The table below lists the Young's modulus, Debye temperature and formation energy of 11 crystals of space group Cmmm, all calculated with PET-OMat-S in UPET.

\begin{tabular}{lrrr}
\hline
crystal & Young's modulus (GPa) & elastic Debye temperature (K) & formation energy (eV/atom) \\
\hline
ZrTi2NbB8 & 521.0 & 1002 & -0.936 \\
VWSi4 & 339.1 & 613 & -0.381 \\
Ti3NiSi8 & 195.8 & 606 & -0.263 \\
NbWSi4 & 332.6 & 579 & -0.387 \\
Ti3NbCo12 & 238.2 & 486 & -0.239 \\
MnFeCo & 206.8 & 460 & 0.042 \\
NbAl & 179.5 & 444 & -0.280 \\
NiPtRu2 & 325.6 & 420 & 0.150 \\
Ti2Al2CoNiRh2 & 160.6 & 403 & -0.705 \\
Fe2CoNi & 145.7 & 378 & -0.004 \\
LaNi2Cu3 & 124.7 & 324 & -0.237 \\
\hline
\end{tabular}

A higher Young's modulus mostly comes with a higher Debye temperature. Compare NiPtRu2 with Ti3NiSi8. NiPtRu2 has a higher Young's modulus, 325.6 GPa against 195.8 GPa, and still its Debye temperature, at 420 K, is lower than that of Ti3NiSi8, at 606 K. Averaged over the 5 crystals that contain nickel, the Young's modulus is 190.5 GPa. Averaged over all the others, it is 302.9 GPa.